# Computed change in volume per atom, distance to the site's neighbours and substitution energy of selected indium-doped crystals that contain carbon

This table lists the change in volume per atom, distance to the site's neighbours and substitution energy of 9 indium-doped crystals that contain carbon, calculated with PBE in VASP.

```
crystal   crystal structure                      defect  change in volume (%)  mean distance to neighbours (Å)  substitution energy (eV)
SiC             zinc blende  In-doped, cell of 54 atoms                  1.88                             2.14                       4.5
SiPbC2                P-4m2  In-doped, cell of 32 atoms                  3.21                             2.25                       2.2
SiSnC2                  R3m  In-doped, cell of 28 atoms                  2.83                             2.26                       2.3
Si4Ge3C               P-43m  In-doped, cell of 32 atoms                  1.97                             2.30                       0.7
Nb2MoCN2              P-6m2  In-doped, cell of 24 atoms                  2.26                             2.31                       3.8
Si3C                    R3m  In-doped, cell of 28 atoms                  3.27                             2.35                      -0.4
Si7Ge2C3                 Cm  In-doped, cell of 36 atoms                  0.98                             2.51                       1.3
HfTaAlC               P-3m1  In-doped, cell of 32 atoms                  1.02                             3.09                       0.4
KAgMo2C2              P-6m2  In-doped, cell of 24 atoms                  0.77                             3.10                      -1.0
```

The substitution energy ranges from -1.0 eV for In-doped KAgMo2C2 to 4.5 eV for In-doped SiC. The substitution energy and the distance to the site's neighbours broadly move in opposite directions: where the substitution energy is higher, the distance to the site's neighbours is usually smaller. The tendency does not hold for In-doped Nb2MoCN2 and In-doped SiPbC2. Although the substitution energy of In-doped Nb2MoCN2 is higher (3.8 eV compared with 2.2 eV), its distance to the site's neighbours, 2.31 Å, is larger than that of In-doped SiPbC2, 2.25 Å. Each defect is neutral. The reference for its energy is the exchange of atoms with the pure elements.